Transverse speed of sound and volume per atom for crystals that contain copper

For this exercise, 11 crystals that contain copper were calculated with MACE-MPA-0 in MACE, and the table gives their transverse speed of sound and volume per atom.

```
crystal       structure  transverse speed of sound (km/s)  volume per atom (Å³)
Li4FeCuO4          P2/m                              3.49                 10.03
AlGaCu2O4         P-3m1                              3.42                 10.86
Co2NiCu             R3m                              3.13                 11.21
Mg2Co3Cu3C2       P-4m2                              3.03                 11.20
Mg3Zn2CuO6           Cm                              2.99                 12.26
Al2Co3Ni2Cu3         Pm                              2.97                 11.90
CdCuGeO4         Pmc2_1                              2.42                 11.53
Cu3Pd3Sn2         P-6m2                              1.98                 15.65
Mn5CuSe6            R-3                              1.84                 19.66
CdCu5O6            P3m1                              1.57                 12.36
CoCuSn8            C222                              1.52                 23.49
```

The volume per atom ranges from 10.03 Å³ for Li4FeCuO4 up to 23.49 Å³ for CoCuSn8. Crystals with a larger volume per atom mostly have a lower transverse speed of sound. Check Mg3Zn2CuO6 and CdCuGeO4 for yourself. Mg3Zn2CuO6 has the larger volume per atom (12.26 Å³, against 11.53 Å³ for CdCuGeO4), yet its transverse speed of sound (2.99 km/s) is higher than that of CdCuGeO4 (2.42 km/s). Compare Mg3Zn2CuO6 with CdCu5O6. Their volumes per atom are almost equal, 12.26 Å³ and 12.36 Å³, while their transverse speeds of sound differ clearly: 2.99 km/s against 1.57 km/s. A mean volume per atom of 11.41 Å³ is found for the 5 crystals that contain oxygen, and one of 15.52 Å³ for the rest.